The lattice parameter c and formation energy of crystals of space group P6_3mc that contain phosphorus

Below, the lattice parameter c and formation energy of 8 crystals of space group P6_3mc that contain phosphorus are shown. These values were obtained from MACE-MPA-0 calculations in MACE.

| crystal | c (Å) | formation energy (eV/atom) |
|---|---|---|
| BaIn2SbP | 18.860 | -0.500 |
| SrIn2SbP | 18.705 | -0.501 |
| CaIn2SbP | 18.378 | -0.483 |
| MgIn2SbP | 18.166 | -0.173 |
| Ba3GaPO7 | 14.500 | -2.711 |
| GaPb3PO7 | 13.955 | -1.731 |
| Sr3GaPO7 | 13.595 | -2.710 |
| LiAlPI | 13.346 | -0.222 |

Of all entries, the lattice parameter c of BaIn2SbP is largest (18.860 Å). That of LiAlPI is smallest (13.346 Å). In this table, no clear relation is seen between formation energy and lattice parameter c. Averaged over the 4 crystals that contain indium, the lattice parameter c is 18.527 Å. Averaged over the others, it is 13.849 Å.